For 13 crystals of two elements we now have formation energy and effective electron mass, calculated at the revTPSS level in VASP 6.6.1. They are all in the table.

| crystal | formation energy (eV/atom) | electron mass (mₑ) |
|---|---|---|
| Sn3N4 (Fd-3m) | 0.0441 | 0.08 |
| Ge3N4 (Fd-3m) | -0.0047 | 0.17 |
| Na3P (ReO3 type) | -0.2375 | 0.19 |
| Cu3P (ReO3 type) | 0.5084 | 0.27 |
| SiC (zinc blende) | -0.3678 | 0.28 |
| Ag3P (ReO3 type) | 0.4150 | 0.28 |
| SiC (R3m) | -0.3688 | 0.33 |
| Si3N4 (Fd-3m) | -1.0851 | 0.38 |
| GeO2 (P6_222) | -1.5905 | 0.39 |
| WSe3 (P4/ncc) | -0.0226 | 0.40 |
| WO3 (P2_1/c) | -1.9701 | 0.47 |
| WS3 (P4/ncc) | -0.2121 | 0.67 |
| TiO2 (P6_222) | -2.9019 | 1.17 |

Of all crystals in the table, TiO2 has the largest effective electron mass (1.17 mₑ) and Sn3N4 the smallest effective electron mass (0.08 mₑ). On the whole, crystals with a higher formation energy have a smaller effective electron mass, though not every pair follows this. Compare WS3 with Si3N4: formation energy is -0.2121 eV/atom and -1.0851 eV/atom, effective electron mass is 0.67 mₑ and 0.38 mₑ. So WS3 has the higher formation energy but the larger effective electron mass.